Here we look at 11 point defects in crystals that contain barium. For each one, the table gives the substitution energy, change in volume per atom and distance to the site's neighbours as calculated with r2SCAN+rVV10 using the unnamed plane-wave code.

\begin{tabular}{lrrrrr}
\hline
crystal & crystal structure & defect & substitution energy (eV) & change in volume (\%) & mean distance to neighbours (Å) \\
\hline
Ba2SrTi3O9 & P4mm & Ga-doped, cell of 30 atoms & 6.138 & -0.602 & 2.01 \\
Ba4Zr3O10 & I4/mmm & P-doped, cell of 34 atoms & 6.055 & 3.730 & 2.66 \\
BaLiP & P-62m & C-doped, cell of 27 atoms & 5.207 & -0.896 & 3.07 \\
Ba3HfTi2O9 & Pmm2 & K-doped, cell of 30 atoms & 4.726 & -0.246 & 2.91 \\
BaO2 & I4/mmm & Si-doped, cell of 24 atoms & 4.340 & 6.733 & 1.65 \\
Ba2MgAs2 & Cmc2\_1 & Cs-doped, cell of 30 atoms & 2.773 & 0.960 & 3.50 \\
BaSi2 & Pnma & Fe-doped, cell of 48 atoms & 2.746 & -0.128 & 2.43 \\
Ba3SnO & Pm-3m & S-doped, cell of 40 atoms & 2.150 & 3.657 & 2.94 \\
BaBiO3 & R-3 & Pb-doped, cell of 30 atoms & 0.448 & -0.756 & 2.18 \\
BaNiO2 & Cmcm & Fe-doped, cell of 32 atoms & -0.020 & 0.329 & 1.86 \\
Ba3MoO6 & C2/m & Sr-doped, cell of 40 atoms & -0.774 & -1.674 & 2.46 \\
\hline
\end{tabular}

The largest distance to the site's neighbours belongs to Cs-doped Ba2MgAs2, at 3.50 Å. At the other end sits Si-doped BaO2, whose distance to the site's neighbours of 1.65 Å is the smallest in the table. In this set of crystals, the distance to the site's neighbours does not tell us much about the substitution energy. The two show no clear connection. Even with almost the same distance to the site's neighbours, 2.43 Å for Fe-doped BaSi2 and 2.46 Å for Sr-doped Ba3MoO6, these two crystals differ clearly in substitution energy, at 2.746 eV and −0.774 eV. Splitting the table into two groups helps. Those that contain oxygen, 8 crystals in all, average 2.33 Å in distance to the site's neighbours, compared with 3.00 Å for the rest. The defects are neutral, and their energies are for atoms exchanged with the pure elements.